For 12 crystals that contain gallium, we calculated formation energy and minimum direct gap with LDA in VASP 6.6.1. The results are in the table. The column with mean atomic mass needs no calculation. The formula fixes it.

```
crystal          structure  mean atomic mass (u)  formation energy (eV/atom)  minimum direct gap (eV)
Ba2GaInO4F2         I4/mmm                 56.12                     −2.8144                     1.42
Ga2Cd3SiO8              Cm                 45.20                     −1.8740                     0.79
La2GaBO6             Fm-3m                 45.43                     −2.9270                     3.27
La2AlGaSe6            C2/m                 84.84                     −1.2191                     0.26
YScGa2N4              P4mm                 41.17                     −1.1948                     0.33
Ba3TaGa3Si2O14        P321                 47.06                     −3.0125                     4.02
GaAgTeSe        I2_12_12_1                 96.04                     −0.2875                     0.23
Ga3InCu4O8            C2/m                 44.14                     −1.5496                     1.01
Ga4AsP3                R3m                 55.84                     −0.3847                     1.24
AlGa3SbP3             Pmm2                 56.35                     −0.3111                     0.69
Ga6As5P               P3m1                 68.66                     −0.3282                     0.67
ScZnGaO4               R3m                 34.87                     −2.7041                     2.50
```

In most cases, the crystal with the higher formation energy has the smaller minimum direct gap. The trend fails for AlGa3SbP3 and La2AlGaSe6. AlGa3SbP3 has the higher formation energy of the two, −0.3111 eV/atom against −1.2191 eV/atom. Still, its minimum direct gap is larger, at 0.69 eV against 0.26 eV. Ga4AsP3 and Ga2Cd3SiO8 break the trend too. The formation energy is −0.3847 eV/atom for Ga4AsP3 and −1.8740 eV/atom for Ga2Cd3SiO8, so it is higher for Ga4AsP3. The minimum direct gap is 1.24 eV for Ga4AsP3 and 0.79 eV for Ga2Cd3SiO8, so Ga4AsP3's minimum direct gap is larger. In minimum direct gap, GaAgTeSe sits at the bottom with 0.23 eV. Ba3TaGa3Si2O14 sits at the top with 4.02 eV. Of the crystals, 6 contain oxygen. Their mean minimum direct gap is 2.17 eV, against 0.57 eV for the others.